**Crystals that contain molybdenum: Young's modulus, maximum zone-centre phonon frequency without LO shift and formation energy**

None of the values in this table are measured. The Young's modulus, maximum zone-centre phonon frequency without LO shift and formation energy of these 9 crystals that contain molybdenum come from MACE-MPA-0 calculations carried out in MACE. The mean atomic mass in the table is not a calculated result. It follows directly from the chemical formula.

| crystal | mean atomic mass (u) | Young's modulus (GPa) | max. phonon at Γ, no LO shift (cm⁻¹) | formation energy (eV/atom) |
|---|---|---|---|---|
| HfMoC (Pnma) | 95.5 | 135 | 509.51 | −0.41 |
| CoNiMoSi6 (Imm2) | 42.5 | 185 | 361.08 | −0.27 |
| Nb3W2Mo (P3m1) | 123.7 | 218 | 254.22 | −0.06 |
| NbIr2Mo5 (P-4m2) | 119.6 | 219 | 213.38 | −0.17 |
| FeMoSi2 (P2_1) | 52.0 | 228 | 397.68 | −0.36 |
| PtMo2 (R32) | 129.0 | 230 | 132.30 | −0.15 |
| ZrIr2MoSi2 (Pmc2_1) | 104.6 | 275 | 397.76 | −0.85 |
| TaCo3Ir3Mo (Amm2) | 128.8 | 345 | 210.21 | −0.29 |
| FeMo3N4 (P2/m) | 50.0 | 404 | 632.17 | −0.30 |

The highest maximum zone-centre phonon frequency without LO shift in the table belongs to FeMo3N4, at 632.17 cm⁻¹, and the lowest to PtMo2, at 132.30 cm⁻¹. As a rule, the crystals with a higher maximum zone-centre phonon frequency without LO shift have a lower mean atomic mass, though the rule is not strict. A counterexample is HfMoC, which has a higher maximum zone-centre phonon frequency without LO shift than CoNiMoSi6 (509.51 cm⁻¹ against 361.08 cm⁻¹) and still a mean atomic mass that is higher (95.5 u against 42.5 u).